We calculated the volume per atom and formation energy of 7 crystals that contain hafnium with LDA, using SIESTA. The table shows the results. The mean atomic mass in the table is not a calculated result but follows directly from the formula.

| crystal | volume per atom (Å³) | formation energy (eV/atom) | mean atomic mass (u) |
|---|---|---|---|
| Hf3SnSe8 (P-3m1) | 23.976 | −1.080 | 107 |
| BaCaHf2O6 (Pmm2) | 13.609 | −3.831 | 63 |
| HfTi2Mo3N6 (P3m1) | 9.848 | −1.579 | 54 |
| Hf3W2C5 (I-4m2) | 14.008 | −0.012 | 96 |
| HfNb3O8 (Immm) | 11.661 | −3.193 | 49 |
| HfAlIrRu (F-43m) | 14.740 | −0.981 | 125 |
| Sr2HfTiO6 (P4/mmm) | 12.538 | −3.745 | 50 |

The volume per atom and the mean atomic mass tend to rise together: a larger volume per atom usually goes with a higher mean atomic mass. Hf3SnSe8 goes against this tendency: its volume per atom is larger than that of HfAlIrRu (23.976 Å³ against 14.740 Å³), yet its mean atomic mass is lower (107 u against 125 u). The volume per atom of Hf3SnSe8, 23.976 Å³, is the largest value in the table, and that of HfTi2Mo3N6, 9.848 Å³, is the smallest.